### A table of defect formation energy, maximum shift of a host atom, gap between filled and empty levels and outward shift of the neighbours for oxygen vacancies in crystals that contain oxygen

The defect formation energy, maximum shift of a host atom, gap between filled and empty levels and outward shift of the neighbours of 20 oxygen vacancies in crystals that contain oxygen fill the table below. None of these numbers is measured. The unnamed code computes them all with PBEsol.

```json
[
  {"crystal": "Zn3AlInO6", "crystal structure": "R3m", "defect": "O vacancy (site 4 of 6), cell of 32 atoms", "defect formation energy (eV)": 6.1, "max. shift of a host atom (Å)": 0.0, "gap between filled and empty levels (eV)": 0.2, "mean outward shift of neighbours (Å)": -0.004},
  {"crystal": "Zr2HfTiO8", "crystal structure": "C222", "defect": "O vacancy (next to 1 Hf, 1 Ti and 1 Zr), cell of 35 atoms", "defect formation energy (eV)": 6.0, "max. shift of a host atom (Å)": 0.1, "gap between filled and empty levels (eV)": 0.2, "mean outward shift of neighbours (Å)": 0.028},
  {"crystal": "Al4SnO8", "crystal structure": "C2/m", "defect": "O vacancy (next to 1 Al), cell of 25 atoms", "defect formation energy (eV)": 4.9, "max. shift of a host atom (Å)": 0.1, "gap between filled and empty levels (eV)": 2.2, "mean outward shift of neighbours (Å)": -0.054},
  {"crystal": "BaY2O4", "crystal structure": "spinel", "defect": "O vacancy, cell of 27 atoms", "defect formation energy (eV)": 6.3, "max. shift of a host atom (Å)": 0.1, "gap between filled and empty levels (eV)": 0.8, "mean outward shift of neighbours (Å)": 0.086},
  {"crystal": "Ba3MgTaNbO9", "crystal structure": "P3m1", "defect": "O vacancy (next to 1 Mg and 1 Ta), cell of 29 atoms", "defect formation energy (eV)": 6.4, "max. shift of a host atom (Å)": 0.1, "gap between filled and empty levels (eV)": 0.0, "mean outward shift of neighbours (Å)": 0.069},
  {"crystal": "SrSb2O6", "crystal structure": "P-31m", "defect": "O vacancy, cell of 26 atoms", "defect formation energy (eV)": 3.7, "max. shift of a host atom (Å)": 0.2, "gap between filled and empty levels (eV)": 1.7, "mean outward shift of neighbours (Å)": -0.061},
  {"crystal": "Al2Ga2SiO8", "crystal structure": "C2/m", "defect": "O vacancy (next to 1 Al and 3 Ga), cell of 38 atoms", "defect formation energy (eV)": 5.8, "max. shift of a host atom (Å)": 0.2, "gap between filled and empty levels (eV)": 2.9, "mean outward shift of neighbours (Å)": -0.060},
  {"crystal": "Nb2O5", "crystal structure": "–", "defect": "O vacancy (site 1 of 5), sheet, cell of 27 atoms", "defect formation energy (eV)": 5.7, "max. shift of a host atom (Å)": 0.2, "gap between filled and empty levels (eV)": 0.3, "mean outward shift of neighbours (Å)": -0.020},
  {"crystal": "MgZnCdO3", "crystal structure": "P3m1", "defect": "O vacancy (next to 3 Mg and 1 Zn), cell of 35 atoms", "defect formation energy (eV)": 5.2, "max. shift of a host atom (Å)": 0.3, "gap between filled and empty levels (eV)": 0.0, "mean outward shift of neighbours (Å)": -0.048},
  {"crystal": "Ca3SiO5", "crystal structure": "R3m", "defect": "O vacancy (site 2 of 9), cell of 26 atoms", "defect formation energy (eV)": 5.8, "max. shift of a host atom (Å)": 0.3, "gap between filled and empty levels (eV)": 2.4, "mean outward shift of neighbours (Å)": -0.135},
  {"crystal": "Li3AsO4", "crystal structure": "Pmn2_1", "defect": "O vacancy (site 3 of 3), cell of 31 atoms", "defect formation energy (eV)": 3.2, "max. shift of a host atom (Å)": 0.3, "gap between filled and empty levels (eV)": 3.5, "mean outward shift of neighbours (Å)": -0.230},
  {"crystal": "Ge2SnO6", "crystal structure": "C2", "defect": "O vacancy (site 3 of 3), cell of 35 atoms", "defect formation energy (eV)": 3.2, "max. shift of a host atom (Å)": 0.3, "gap between filled and empty levels (eV)": 2.5, "mean outward shift of neighbours (Å)": -0.240},
  {"crystal": "TaNbAl2N4O2", "crystal structure": "P1", "defect": "O vacancy (next to 1 Al and 1 Ta), cell of 29 atoms", "defect formation energy (eV)": 5.9, "max. shift of a host atom (Å)": 0.3, "gap between filled and empty levels (eV)": 1.6, "mean outward shift of neighbours (Å)": -0.224},
  {"crystal": "Os3Sn15O14", "crystal structure": "Cm", "defect": "O vacancy (site 6 of 10), cell of 31 atoms", "defect formation energy (eV)": 3.5, "max. shift of a host atom (Å)": 0.4, "gap between filled and empty levels (eV)": 1.4, "mean outward shift of neighbours (Å)": -0.044},
  {"crystal": "Ba2TiSnO6", "crystal structure": "Amm2", "defect": "O vacancy (next to 1 Sn and 1 Ti), cell of 29 atoms", "defect formation energy (eV)": 4.2, "max. shift of a host atom (Å)": 0.4, "gap between filled and empty levels (eV)": 1.2, "mean outward shift of neighbours (Å)": -0.095},
  {"crystal": "GeSn3O8", "crystal structure": "C2/m", "defect": "O vacancy (site 1 of 3), cell of 35 atoms", "defect formation energy (eV)": 4.1, "max. shift of a host atom (Å)": 0.4, "gap between filled and empty levels (eV)": 1.1, "mean outward shift of neighbours (Å)": 0.020},
  {"crystal": "Sc2AlGaO6", "crystal structure": "Cm", "defect": "O vacancy (next to 2 Al and 1 Sc), cell of 29 atoms", "defect formation energy (eV)": 5.7, "max. shift of a host atom (Å)": 0.4, "gap between filled and empty levels (eV)": 1.0, "mean outward shift of neighbours (Å)": 0.141},
  {"crystal": "Mg2ZnO3", "crystal structure": "P2_1/m", "defect": "O vacancy (next to 5 Mg and 1 Zn), cell of 23 atoms", "defect formation energy (eV)": 6.0, "max. shift of a host atom (Å)": 0.5, "gap between filled and empty levels (eV)": 2.0, "mean outward shift of neighbours (Å)": -0.019},
  {"crystal": "Ti2SiGeO8", "crystal structure": "C2", "defect": "O vacancy (site 2 of 4), cell of 23 atoms", "defect formation energy (eV)": 5.5, "max. shift of a host atom (Å)": 0.6, "gap between filled and empty levels (eV)": 2.7, "mean outward shift of neighbours (Å)": -0.313},
  {"crystal": "ZnWO4", "crystal structure": "P2/c", "defect": "O vacancy (3-fold site), cell of 23 atoms", "defect formation energy (eV)": 4.9, "max. shift of a host atom (Å)": 0.7, "gap between filled and empty levels (eV)": 1.4, "mean outward shift of neighbours (Å)": -0.206}
]
```

The O vacancy in Sc2AlGaO6 has the largest outward shift of the neighbours in the table, 0.141 Å, while the O vacancy in Ti2SiGeO8 has the smallest, −0.313 Å. Sort the crystals by gap between filled and empty levels, and their outward shifts of the neighbours mostly run the other way. Compare the O vacancy in Sc2AlGaO6 with the O vacancy in MgZnCdO3. The gap between filled and empty levels is larger for the O vacancy in Sc2AlGaO6, 1.0 eV against 0.0 eV, and still the outward shift of the neighbours of the O vacancy in Sc2AlGaO6 is larger: 0.141 Å against −0.048 Å.

The defects carry no charge. Their energies treat atoms as exchanged with the pure elements.